**Computed minimum direct gaps of crystals with the zinc-blende structure**

The minimum direct gaps of 6 crystals with the zinc-blende structure, calculated at the PBE+D3(BJ) level with CP2K 2026.2, are listed in the table. The crystal structures had been relaxed beforehand with PBEsol. Mean atomic masses were obtained from the formulae rather than from the calculations.

| crystal | mean atomic mass (u) | minimum direct gap (eV) |
|---|---|---|
| ZnO | 41 | 0.696 |
| ZnS | 49 | 2.185 |
| SiC | 20 | 4.602 |
| BP | 21 | 3.462 |
| BAs | 43 | 3.305 |
| GaP | 50 | 1.838 |

- The largest minimum direct gap is found for SiC (4.602 eV), the smallest for ZnO (0.696 eV).
- A broad inverse correlation between mean atomic mass and minimum direct gap is observed, with a higher mean atomic mass mostly going together with a smaller minimum direct gap.
- An exception is provided by ZnS and ZnO: ZnS has the higher mean atomic mass (49 u against 41 u), yet its minimum direct gap is larger (2.185 eV against 0.696 eV).